Calculations with PW91 in Quantum ESPRESSO gave minimum direct gaps for 11 crystals of space group R3m. The table collects the results. The crystal structures had been relaxed beforehand with PBEsol. No calculation enters the mean atomic mass. It is fixed by the composition.

| crystal | mean atomic mass (u) | minimum direct gap (eV) |
|---|---|---|
| Zn3Cd2Te5 | 105.9 | 0.8 |
| TiCdAs2 | 77.5 | 0.8 |
| InBSbP | 69.6 | 0.7 |
| MgSnSeS | 63.5 | 0.7 |
| Ga2AsP | 61.3 | 1.0 |
| Zn7Se3S4 | 58.8 | 1.4 |
| Zn3Cd2S5 | 58.1 | 1.4 |
| MgGeSeS | 52.0 | 1.2 |
| InBN2 | 38.4 | 0.9 |
| ScZnAlO4 | 28.8 | 3.3 |
| ScBN2 | 20.9 | 2.6 |

Crystals with a higher mean atomic mass mostly have a smaller minimum direct gap. The rule has exceptions. The tendency fails for Zn7Se3S4 and InBN2. The mean atomic mass is 58.8 u for Zn7Se3S4 and 38.4 u for InBN2. The minimum direct gap is 1.4 eV for Zn7Se3S4 and 0.9 eV for InBN2, so that of Zn7Se3S4 is larger.